Computed density, formation energy and volume per atom across crystals of space group P4/mmm

For each of 12 crystals of space group P4/mmm, the density, formation energy and volume per atom were calculated with PBE, using Quantum ESPRESSO, and are entered in the table.

```
crystal     density (g/cm³)  formation energy (eV/atom)  volume per atom (Å³)
ZnNiCu2               8.725                     −0.1199                  12.0
Ti2CuAg               7.035                      0.0107                  15.8
Li2PbAsN              6.272                     −0.0356                  16.4
GeSnSe2               5.718                     −0.2859                  25.4
RbCd4As3              5.605                     −0.2359                  28.1
Sr3Ti2NbO9            5.210                     −3.0597                  12.7
Sr2LaNbO6             5.076                     −2.6868                  16.5
TiSnSO2               4.980                     −1.6728                  15.4
CaTi2SnO6             4.851                     −2.6378                  12.0
SrMgBr4               3.913                     −1.7021                  30.5
CaCuS2                3.462                     −1.0118                  20.1
NaLiCl2               2.047                     −1.8101                  20.4
```

ZnNiCu2 has the highest density, at 8.725 g/cm³. NaLiCl2 has the lowest, at 2.047 g/cm³. There is a general tendency here for a higher formation energy to go with a higher density.

The trend fails for CaCuS2 and Sr3Ti2NbO9. Although the formation energy of CaCuS2 is higher (−1.0118 eV/atom, against −3.0597 eV/atom), its density is lower, at 3.462 g/cm³ against 5.210 g/cm³. For the 3 entries that contain copper, the mean density comes to 6.407 g/cm³, against 4.852 g/cm³ for the others.

Calculations of this kind say nothing about whether each crystal can actually be made, and some of them are known only on paper.